Calculations with PBEsol, carried out in Quantum ESPRESSO 7.5, yielded the linear thermal expansion coefficient at 300 K, formation energy and Grüneisen parameter of the 7 crystals that contain calcium shown in the table.

```
crystal      structure  linear thermal expansion at 300 K (×10⁻⁶/K)  formation energy (eV/atom)  Grüneisen parameter at 300 K
CaB6             Pm-3m                                          5.5                       -0.39                           1.1
Ca3TlCd2         P-3m1                                         19.8                       -0.42                           1.5
Ca2Pb     antifluorite                                         15.5                       -0.55                           1.3
SrCaZnN2          Cmcm                                         11.7                       -0.72                           1.3
SrCa2SbN        P4/mmm                                         13.0                       -1.11                           1.4
Ca5Se4S           Immm                                         14.4                       -2.08                           1.5
CaF2          fluorite                                         19.0                       -3.97                           1.8
```

Values of formation energy extend from -3.97 eV/atom, calculated for CaF2, up to -0.39 eV/atom, calculated for CaB6. In most cases, the formation energy is lower where the Grüneisen parameter is larger. An exception is formed by Ca3TlCd2 and SrCaZnN2: Ca3TlCd2 has the larger Grüneisen parameter (1.5 against 1.3), yet its formation energy is higher (-0.42 eV/atom against -0.72 eV/atom).